# Table of mean nearest-neighbour distance and minimum direct gap, films with (001) faces

This entry records calculated mean nearest-neighbour distance and minimum direct gap for 13 films with (001) faces. All values were obtained with PBE as implemented in VASP 6.6.1.

```
crystal          crystal structure                    film  mean nearest-neighbour distance (Å)  minimum direct gap (eV)
SnO2(001)                     Pa-3                   7.8 Å                                2.038                      0.7
Ta3N5(001)                    Cmcm                  10.3 Å                                1.960                      1.4
Zr3Ti3S4O8(001)                  –   8 Å, S at the surface                                2.047                      1.5
ZrTiO4(001)                   P2/c                  10.3 Å                                1.940                      2.3
MgSiO3(001)                   Pnma                   4.8 Å                                1.783                      3.4
TiO2(001)                 P4_2/mnm                   5.9 Å                                1.801                      2.7
Na2InCuP2(001)                   –  7 Å, Na at the surface                                2.766                      0.2
CeO2(001)                 I4_1/amd                   5.9 Å                                2.220                      1.3
NaLuO2(001)               I4_1/amd                  10.1 Å                                2.206                      2.9
TaAlO4(001)                   P2/c                   7.4 Å                                1.877                      3.0
Zr5S2O8(001)                     –  14 Å, S at the surface                                2.133                      2.2
ScInO3(001)                   C2/m                   6.6 Å                                2.118                      2.7
SiO2(001)                 P4_32_12                   7.1 Å                                1.589                      3.6
```

Crystals with a larger mean nearest-neighbour distance tend to have a smaller minimum direct gap. NaLuO2(001) and Ta3N5(001) run against this tendency. NaLuO2(001) has the larger mean nearest-neighbour distance of the two (2.206 Å against 1.960 Å), yet its minimum direct gap is larger (2.9 eV against 1.4 eV). Another exception concerns Zr5S2O8(001) and SnO2(001). Of the two, Zr5S2O8(001) has the larger mean nearest-neighbour distance, 2.133 Å as opposed to 2.038 Å. Its minimum direct gap, however, is larger than that of SnO2(001), at 2.2 eV against 0.7 eV. Although the mean nearest-neighbour distance is almost identical for CeO2(001) and NaLuO2(001), at 2.220 Å and 2.206 Å, their minimum direct gap differs markedly: 1.3 eV against 2.9 eV.